### The density and mean nearest-neighbour distance of crystals that contain platinum

We look at the density and mean nearest-neighbour distance of 8 crystals that contain platinum. The numbers are calculated, not measured. The method is EAM, and the program is LAMMPS 22 Jul 2025. The mean atomic mass is not a calculated result. It follows directly from the formula.

```
crystal	structure	density (g/cm³)	mean nearest-neighbour distance (Å)	mean atomic mass (u)
Fe5Co6Pt	Pmmm	10.07	2.44	69
Fe2Co3Ni2Pt	R3m	10.75	2.51	75
Co2Ni5Pt	I4/mmm	11.24	2.51	76
Ni3CuPt2	P2/m	14.60	2.53	105
Fe2Pt3	R-3m	17.07	2.59	139
NiAgPt2	R-3m	16.37	2.59	139
AgPtMo2	Pmm2	12.32	2.79	124
Au3Pt5	I4/mmm	19.54	2.86	196
```

The mean nearest-neighbour distance and the mean atomic mass tend to go together. A larger mean nearest-neighbour distance mostly comes with a higher mean atomic mass. AgPtMo2 and Fe2Pt3 do not fit the tendency. AgPtMo2 has a larger mean nearest-neighbour distance (2.79 Å, against 2.59 Å for Fe2Pt3). Its mean atomic mass is lower all the same (124 u, against 139 u). Of all crystals in the table, Au3Pt5 has the largest mean nearest-neighbour distance, at 2.86 Å. The smallest mean nearest-neighbour distance belongs to Fe5Co6Pt, at 2.44 Å.